### Calculated lattice parameter c, Debye temperature and elastic constant C11 for crystals of space group I-42m that contain oxygen

The table below lists the lattice parameter c, Debye temperature and elastic constant C11 of 8 crystals of space group I-42m that contain oxygen, all calculated with PBE in the unnamed code.

| crystal | c (Å) | elastic Debye temperature (K) | C11 (GPa) |
|---|---|---|---|
| Zr2GeSnO8 | 10.6033 | 468.5 | 353.1 |
| ZnBe3O4 | 7.9167 | 850.2 | 287.3 |
| Be3CoO4 | 7.9130 | 843.6 | 284.6 |
| MgBe3O4 | 7.8686 | 956.1 | 277.3 |
| CaBe3O4 | 7.3547 | 693.3 | 267.6 |
| Be3CdO4 | 7.9277 | 656.2 | 264.4 |
| Be3HgO4 | 8.0339 | 537.1 | 250.8 |
| Na3BiO4 | 10.2633 | 241.6 | 48.2 |

Zr2GeSnO8 has the largest lattice parameter c in the table at 10.6033 Å, while CaBe3O4 has the smallest at 7.3547 Å. There is a general tendency for the lattice parameter c to be smaller where the Debye temperature is higher, with some exceptions. This does not hold for ZnBe3O4 and CaBe3O4: the Debye temperature of ZnBe3O4 is higher (850.2 K compared with 693.3 K), but its lattice parameter c is larger, 7.9167 Å against 7.3547 Å.